For each of 12 crystals of three elements the table gives mean nearest-neighbour distance and formation energy from PBEsol calculations run in the unnamed plane-wave code.

```
crystal               mean nearest-neighbour distance (Å)  formation energy (eV/atom)
LaGdY10 (Cm)                                         3.49                       0.011
YPtSn (half-Heusler)                                 2.84                      -1.047
Cu5Au5Sn2 (P2)                                       2.69                      -0.045
LaIrP (I4_1md)                                       2.61                      -1.194
ZrSeO (half-Heusler)                                 2.57                      -1.492
Ti2Pb3S7 (I4/mmm)                                    2.52                      -0.792
BaPt4O8 (R-3m)                                       2.12                      -0.788
TiNbN2 (P4/nmm)                                      2.10                      -1.544
NbNiO4 (P2/c)                                        1.91                      -1.846
HfSi7C8 (Pm)                                         1.89                      -0.162
Ga3PN2 (P-1)                                         1.84                      -0.131
CeB3C3 (R3m)                                         1.67                      -0.091
```

A plot of formation energy against mean nearest-neighbour distance for these crystals would show scatter rather than a trend. Close in mean nearest-neighbour distance (1.91 Å, 1.89 Å), NbNiO4 and HfSi7C8 are clearly apart in formation energy (-1.846 eV/atom, -0.162 eV/atom).